The table below lists the elastic constant C44, shear modulus and volume per atom of 15 crystals of four elements, calculated with PET-OMAD-S+D3(BJ) in UPET 0.3.1.

\begin{tabular}{lrrr}
\hline
crystal & C44 (GPa) & shear modulus (GPa) & volume per atom (Å³) \\
\hline
AlCuSi2N4 (I-4) & 144.92 & 113.40 & 9.65 \\
Y2Al3GaN6 (P3m1) & 108.30 & 124.67 & 10.20 \\
YScAl2N4 (R-3m) & 131.92 & 141.95 & 10.22 \\
YSc2InN4 (P4mm) & 118.14 & 128.32 & 12.06 \\
ScAl2InN4 (P-42m) & 84.30 & 70.85 & 12.27 \\
GaBiTeO6 (P312) & 71.34 & 62.28 & 12.89 \\
Y2GaInN4 (P-42m) & 33.68 & 39.05 & 15.19 \\
CsKNiF6 (F-43m) & 8.27 & 8.07 & 16.59 \\
CsKPtF6 (F-43m) & 8.38 & 8.04 & 17.38 \\
MgZn2SeS2 (I-4m2) & 33.36 & 24.75 & 20.71 \\
MgZn2SeS2 (P3m1) & 17.25 & 23.21 & 20.72 \\
Mg2AlAgS4 (I-42m) & 25.24 & 18.98 & 20.95 \\
In4SbAs2P (P-42m) & 32.98 & 24.22 & 28.08 \\
MgCdPI (P3m1) & 2.68 & 9.15 & 28.78 \\
CsRbSn2Cl6 (P4/mmm) & 4.55 & 10.58 & 32.11 \\
\hline
\end{tabular}

The elastic constant C44 ranges from 2.68 GPa for MgCdPI to 144.92 GPa for AlCuSi2N4. Sorting the table by elastic constant C44 shows the shear modulus generally increasing as well, with some exceptions. AlCuSi2N4 and YSc2InN4 go against this tendency. AlCuSi2N4 has the higher elastic constant C44 (144.92 GPa against 118.14 GPa), yet its shear modulus is lower (113.40 GPa against 128.32 GPa). A second departure from the trend is found for CsKPtF6 and MgCdPI. Although the elastic constant C44 of CsKPtF6 is higher (8.38 GPa compared with 2.68 GPa), its shear modulus is lower, at 8.04 GPa against 9.15 GPa for MgCdPI. The mean elastic constant C44 is 103.54 GPa among the 6 crystals that contain nitrogen and 22.67 GPa among the rest.